I calculated the band gaps of 13 crystals that contain indium with RPBE, using Quantum ESPRESSO, and the values are collected in the table below. The crystal structures I started from were relaxed with r2SCAN. Keep in mind that the mean atomic mass is not a computed result. It is fixed by the composition.

```
crystal        structure  band gap (eV)  mean atomic mass (u)
Ga2In4Sb3As3          C2           0.00                 99.06
Mg10InTl              C2           0.00                 46.85
La5In3          P6_3/mcm           0.00                129.88
Ga3In2SbAs4           Cm           0.00                 86.03
YAl2InAs4         P4/mmm           0.00                 69.67
ScAl2InAs4        P4/mmm           0.00                 64.18
Al2In4Sb3As3          C2           0.23                 91.94
AlGa2In2SbAs4         Cm           0.26                 81.75
Al8In2Sb5P5           Cm           0.58                 60.46
In2O3               R-3c           1.34                 55.53
AlInO3               R3c           2.63                 37.96
ScInSi2O7             C2           3.88                 29.81
Sc2AlInSi4O14         C2           4.14                 25.82
```

Where the band gap is larger, the mean atomic mass is mostly lower. AlGa2In2SbAs4 and Mg10InTl don't fit the trend. Although AlGa2In2SbAs4 has the larger band gap (0.26 eV versus 0.00 eV), its mean atomic mass is higher: 81.75 u against 46.85 u.